The numbers below are calculated, not measured. They give basal-plane lattice thermal conductivity at 300 K, mean nearest-neighbour distance, density and maximum zone-centre phonon frequency without LO shift for 12 crystals of two elements, from PET-MAD-S 1.6+D3(BJ) runs in UPET.

```
crystal  structure  basal-plane lattice thermal conductivity at 300 K (W/(m K))  mean nearest-neighbour distance (Å)  density (g/cm³)  max. phonon at Γ, no LO shift (cm⁻¹)
CdS       wurtzite                                                           11                                2.528              4.8                                 306.0
SnO2        rutile                                                           36                                2.053              7.0                                 766.8
SiC         P6_3mc                                                          413                                1.879              3.2                                 916.0
SiC       wurtzite                                                          531                                1.878              3.2                                 835.3
AlF3          R-3c                                                           17                                1.802              3.3                                 693.1
HfS2     CdI2 type                                                           16                                2.541              6.0                                 323.6
SnSe2    CdI2 type                                                            8                                2.712              5.9                                 252.8
AlP       wurtzite                                                          122                                2.360              2.4                                 443.8
HfSe2    CdI2 type                                                            8                                2.663              7.4                                 230.1
MoSe2     P6_3/mmc                                                           58                                2.525              6.8                                 354.9
Al2O3         R-3c                                                           34                                1.852              4.0                                 754.0
InP       wurtzite                                                           66                                2.543              4.8                                 328.8
```

If you sort by basal-plane lattice thermal conductivity at 300 K, the maximum zone-centre phonon frequency without LO shift mostly rises along with it. A higher basal-plane lattice thermal conductivity at 300 K tends to mean a higher maximum zone-centre phonon frequency without LO shift. Compare AlP with SnO2. AlP has a higher basal-plane lattice thermal conductivity at 300 K (122 W/(m K) against 36 W/(m K)). Its maximum zone-centre phonon frequency without LO shift, though, is lower: 443.8 cm⁻¹ against 766.8 cm⁻¹.